**Crystals of space group P2/m: computed Young's modulus, transverse speed of sound and maximum zone-centre phonon frequency without LO shift**

In the following table, 17 crystals of space group P2/m are compared by their Young's modulus, transverse speed of sound and maximum zone-centre phonon frequency without LO shift, each value calculated with MACE-MPA-0 in MACE.

| crystal | Young's modulus (GPa) | transverse speed of sound (km/s) | max. phonon at Γ, no LO shift (cm⁻¹) |
|---|---|---|---|
| ZnSnPb2Te4 | 38 | 1.39 | 111.8 |
| HfWTe2Se2 | 42 | 1.44 | 192.5 |
| HfMoTe2Se2 | 44 | 1.56 | 205.1 |
| LiGa2Ag | 46 | 1.63 | 314.5 |
| GaCd4AgO6 | 64 | 1.75 | 455.2 |
| Co2PdRuSi8 | 100 | 2.58 | 361.8 |
| Y4PClO4 | 133 | 3.33 | 460.5 |
| Y2GaInN4 | 147 | 2.89 | 543.4 |
| NaLiMn2O4 | 150 | 3.88 | 562.3 |
| Co2RhRu | 151 | 2.31 | 238.9 |
| HfTa2NbN4 | 170 | 2.16 | 503.8 |
| TiTa2NbN4 | 233 | 2.78 | 544.4 |
| Co3Ni | 255 | 3.31 | 264.3 |
| YSc2InN4 | 295 | 4.59 | 582.9 |
| ScAl2InN4 | 319 | 4.86 | 612.2 |
| LuSc2InN4 | 328 | 4.29 | 595.5 |
| Sc5InN6 | 335 | 5.27 | 625.7 |

On the whole, a higher maximum zone-centre phonon frequency without LO shift goes with a higher transverse speed of sound in this table. HfTa2NbN4 and Co3Ni run against this tendency: the maximum zone-centre phonon frequency without LO shift of HfTa2NbN4 is higher (503.8 cm⁻¹ against 264.3 cm⁻¹), yet its transverse speed of sound is lower (2.16 km/s against 3.31 km/s).

A mean maximum zone-centre phonon frequency without LO shift of 169.8 cm⁻¹ is found for the 3 crystals that contain tellurium, compared with 476.1 cm⁻¹ for the others. Sc5InN6 has the highest maximum zone-centre phonon frequency without LO shift in the table, 625.7 cm⁻¹, and ZnSnPb2Te4 the lowest maximum zone-centre phonon frequency without LO shift, 111.8 cm⁻¹. GaCd4AgO6 and Y4PClO4 have nearly the same maximum zone-centre phonon frequency without LO shift, 455.2 cm⁻¹ and 460.5 cm⁻¹, but clearly different transverse speed of sound, 1.75 km/s and 3.33 km/s.

Some of these crystals exist only on paper, and calculations like these do not show which of them can be made.